**Calculated longitudinal speed of sound, shear modulus and Debye temperature of crystals of space group P4/mmm**

The table that follows gathers 9 crystals of space group P4/mmm together with their longitudinal speed of sound, shear modulus and Debye temperature. The values are not measured but calculated, with PET-OMat-S as implemented in UPET.

| crystal | longitudinal speed of sound (km/s) | shear modulus (GPa) | elastic Debye temperature (K) |
|---|---|---|---|
| MnFeNi6 | 5.859 | 93.3 | 487.2 |
| BaSrZr2O6 | 6.904 | 89.1 | 535.1 |
| FePdPt2 | 4.273 | 74.7 | 298.1 |
| Al8Co3Ni4Rh | 6.428 | 70.3 | 486.1 |
| SrLaPd4Ge4 | 4.003 | 30.2 | 242.3 |
| LaSn2Pb | 3.049 | 20.6 | 170.2 |
| KLaSn2S6 | 4.482 | 20.2 | 256.2 |
| AcLa | 2.220 | 10.0 | 112.0 |
| CsSnI2Br | 2.579 | 7.7 | 125.5 |

The Debye temperature ranges from 112.0 K for AcLa to 535.1 K for BaSrZr2O6. I find that longitudinal speed of sound and Debye temperature tend to rise together: where the longitudinal speed of sound is higher, the Debye temperature is usually higher as well. Consider Al8Co3Ni4Rh and MnFeNi6. The longitudinal speed of sound is 6.428 km/s for Al8Co3Ni4Rh and 5.859 km/s for MnFeNi6, so Al8Co3Ni4Rh has the higher longitudinal speed of sound. Its Debye temperature, however, is lower: 486.1 K, as against 487.2 K. If I take only the 4 crystals that contain lanthanum, the mean Debye temperature comes to 195.2 K. The remaining crystals give a mean of 386.4 K.